## Table of density, effective hole mass and formation energy for crystals of three elements

This table holds calculated density, effective hole mass and formation energy for 9 crystals of three elements, obtained with r2SCAN in GPAW.

| crystal | structure | density (g/cm³) | hole mass (mₑ) | formation energy (eV/atom) |
|---|---|---|---|---|
| Na2PdC2 | P-3m1 | 3.272 | 0.766 | −0.07 |
| SrMg2N2 | P-3m1 | 3.792 | 0.555 | −0.86 |
| K3SbCl6 | Fm-3m | 2.200 | 1.539 | −1.69 |
| LiAlSn | half-Heusler | 3.837 | 0.117 | −0.23 |
| LaScO3 | P3m1 | 5.535 | 1.961 | −3.59 |
| Ge3SnO8 | C2/m | 6.450 | 1.368 | −1.81 |
| LaNbO4 | P-4m2 | 6.496 | 6.373 | −3.05 |
| Li6BiSb | Pmmn | 4.221 | 0.280 | −0.67 |
| HfGeO4 | Cmmm | 7.943 | 1.674 | −2.71 |

HfGeO4 had the highest density, 7.943 g/cm³, and K3SbCl6 the lowest, 2.200 g/cm³. A higher density tended to go with a lower formation energy. A counterexample was LiAlSn compared with K3SbCl6. Its density of 3.837 g/cm³ exceeded the 2.200 g/cm³ of K3SbCl6, but its formation energy of −0.23 eV/atom was higher than the −1.69 eV/atom of K3SbCl6. For the crystals that contain oxygen, 4 in all, the mean density came to 6.606 g/cm³. The others averaged 3.464 g/cm³.